## Surface energy, ionisation energy and mean nearest-neighbour distance of films with (001) faces

Using the unnamed code at the r2SCAN+D3(BJ) level, the surface energy, ionisation energy and mean nearest-neighbour distance were computed for 14 films with (001) faces, and the table below reports them.

| crystal | crystal structure | film | surface energy (J/m²) | ionisation energy (eV) | mean nearest-neighbour distance (Å) |
|---|---|---|---|---|---|
| Sr5TeSe4(001) | I4/m | 6.3 Å | 0.476 | 4.80 | 3.09 |
| Li9Bi2Sb(001) | Immm | 7.0 Å | 0.765 | 4.20 | 2.72 |
| BaTiS4(001) | C2/c | 11.1 Å | 0.398 | 5.42 | 2.31 |
| Ba2HfO4(001) | I4/mmm | 6.7 Å | 0.739 | 3.77 | 2.31 |
| ScN(001) | rock salt | 4.5 Å | 1.638 | 3.44 | 2.13 |
| LaSbO4(001) | Pbcn | 7.7 Å | 1.417 | 6.51 | 2.00 |
| SnO2(001) | rutile | 9.7 Å | 2.298 | 6.82 | 2.00 |
| HfO2(001) | P2_1/c | 7.9 Å | 1.828 | 7.49 | 1.99 |
| Ca2PN3(001) | Cmce | 11.2 Å | 1.527 | 4.26 | 1.87 |
| Ag2SeO4(001) | Fddd | 6.3 Å | 0.478 | 6.89 | 1.86 |
| Na2Be2O3(001) | P2_1/c | 12.3 Å | 1.192 | 4.91 | 1.77 |
| SiO2(001) | rutile | 9.4 Å | 3.229 | 7.01 | 1.71 |
| Ag2CO3(001) | P2_1/m | 14.8 Å | 0.720 | 6.47 | 1.58 |
| CO2(001) | P4_12_12 | 12.7 Å | -0.404 | 9.43 | 1.34 |

Of the crystals in the table, SiO2(001) has the highest surface energy, at 3.229 J/m², and CO2(001) the lowest surface energy, at -0.404 J/m². The values for surface energy and mean nearest-neighbour distance appear unrelated in this table. The comparison of Sr5TeSe4(001) with Ag2SeO4(001) shows that nearly equal surface energy (0.476 J/m² against 0.478 J/m²) can come with a clearly different mean nearest-neighbour distance (3.09 Å against 1.86 Å).